## The densities of states near the Fermi level of crystals of space group I4/mmm

In this example, VASP and SCAN were used to calculate the densities of states near the Fermi level for 14 crystals of space group I4/mmm, and the results are collected in the table below. For the geometry, the structures were taken as relaxed earlier with PBEsol. Unlike the other columns, the mean atomic mass comes from the formula alone, not from the calculations.

```
crystal	DOS within 0.2 eV of the Fermi level (states/eV per atom)	mean atomic mass (u)
CaFe2As2	0.44	60
BaMn2P2	0.53	62
Hf2Mo3N5	0.45	71
BaMn2As2	0.51	79
WSi2	0.07	80
Cd4PbS5	0.06	82
Ni3Ru4	1.24	83
LaRu2Ge2	0.43	97
BaMn2Sb2	0.70	98
BaAg2As2	0.36	101
Ce2BiO2	1.00	104
BaMn2Bi2	0.73	133
VPt3	0.77	159
CdHg2	0.27	171
```

A quick scan shows that the density of states near the Fermi level ranges from 0.06 states/eV per atom for Cd4PbS5 up to 1.24 states/eV per atom for Ni3Ru4. Within this table, knowing the density of states near the Fermi level of a crystal does not help to predict its mean atomic mass in any clear way.